**Crystals of space group Pmmm that contain iridium and their calculated Fermi velocity and lattice parameter a**

Below, Fermi velocity and lattice parameter a for 7 crystals of space group Pmmm that contain iridium. All of it was calculated in Quantum ESPRESSO 7.5 at the PBE level.

| crystal | mean Fermi velocity (×10⁵ m/s) | a (Å) |
|---|---|---|
| Ni2CuIr | 2.1 | 2.61 |
| Ni2AuIr | 2.2 | 2.73 |
| TiAlCoIr | 3.7 | 3.31 |
| TaCoCuIr | 4.3 | 3.56 |
| FeNiPdIr | 3.4 | 3.59 |
| TaCoRhIr | 4.0 | 3.78 |
| TaCoIrRu | 3.9 | 3.79 |

A higher Fermi velocity usually comes with a larger lattice parameter a here, with some exceptions. Take TaCoCuIr and TaCoIrRu: the Fermi velocity is higher for TaCoCuIr (4.3 ×10⁵ m/s against 3.9 ×10⁵ m/s), but the lattice parameter a is smaller (3.56 Å against 3.79 Å). TaCoIrRu has the largest lattice parameter a in the table, 3.79 Å, while Ni2CuIr has the smallest, 2.61 Å. Split the table: the 3 crystals that contain tantalum average 3.71 Å in lattice parameter a, the remaining ones 3.06 Å.